We calculate the mean nearest-neighbour distance and formation energy of 7 crystals of space group I4/mmm with BEEF-vdW in VASP 6.6.1 and collect the values in the table below.

| crystal | mean nearest-neighbour distance (Å) | formation energy (eV/atom) |
|---|---|---|
| Ca2NbO4 | 2.081 | -2.8387 |
| P2SeO2 | 2.220 | -0.1438 |
| Hf2TaC3 | 2.261 | -0.9075 |
| As2SeO2 | 2.328 | -0.4589 |
| Sb2SeO2 | 2.472 | -0.8886 |
| Bi2SeO2 | 2.553 | -1.0178 |
| Ti3Pd2 | 2.688 | -0.3808 |

- Of all entries, Ti3Pd2 reaches the largest mean nearest-neighbour distance (2.688 Å), while Ca2NbO4 stays at the smallest (2.081 Å).
- Knowing the formation energy tells us little about the mean nearest-neighbour distance here.
- The series P2SeO2 2.220 Å, As2SeO2 2.328 Å, Sb2SeO2 2.472 Å, Bi2SeO2 2.553 Å replaces one element by the next heavier member of its group, and the mean nearest-neighbour distance increases each time.